# Table of elastic constant C33, elastic constant C44 and elastic constant C13 for crystals of space group P3m1 that contain carbon

Below are calculated values of elastic constant C33, elastic constant C44 and elastic constant C13 for 15 crystals of space group P3m1 that contain carbon. The calculations used PBE in GPAW.

| crystal | C33 (GPa) | C44 (GPa) | C13 (GPa) |
|---|---|---|---|
| TiWC | 463.82 | 104.4 | 126.50 |
| Si3SnC4 | 456.79 | 118.7 | 56.60 |
| Si3PbC4 | 422.55 | 103.2 | 54.20 |
| NbVC | 403.38 | 36.8 | 114.90 |
| TaNbC | 462.99 | 109.1 | 129.46 |
| Li3LaSeC | 113.63 | 32.3 | 18.23 |
| ZrWC | 406.85 | 68.6 | 125.32 |
| Ge3C | 211.22 | 49.0 | 46.29 |
| SiC2 | 664.15 | 186.3 | 69.65 |
| TaSiC2 | 375.94 | 70.3 | 109.99 |
| TiSi3C4 | 436.14 | 46.4 | 77.86 |
| SiC | 532.12 | 157.6 | 53.78 |
| Al2CS | 140.51 | 39.2 | 26.88 |
| Si3GeC4 | 501.61 | 147.1 | 53.82 |
| Si4SnC5 | 476.36 | 124.4 | 55.47 |

Crystals with a higher elastic constant C33 mostly have a higher elastic constant C44 as well. The tendency has exceptions. Compare TiSi3C4 with TaSiC2. The elastic constant C33 of TiSi3C4 is higher, at 436.14 GPa versus 375.94 GPa. Its elastic constant C44, at 46.4 GPa versus 70.3 GPa, is lower all the same. One more exception comes from TiWC and Si3SnC4. Although the elastic constant C33 of TiWC is higher at 463.82 GPa, compared with 456.79 GPa for Si3SnC4, the elastic constant C44 of TiWC is lower at 104.4 GPa, compared with 118.7 GPa for Si3SnC4. Of all entries, SiC2 shows the highest elastic constant C44 (186.3 GPa). The lowest elastic constant C44 belongs to Li3LaSeC (32.3 GPa). Split the table into the 8 crystals that contain silicon and the rest. The mean elastic constant C44 is 119.2 GPa for the first group and 62.8 GPa for the second. In the series Si3GeC4 147.1 GPa, Si3SnC4 118.7 GPa, Si3PbC4 103.2 GPa, one element moves down its group of the periodic table. The elastic constant C44 falls at each step.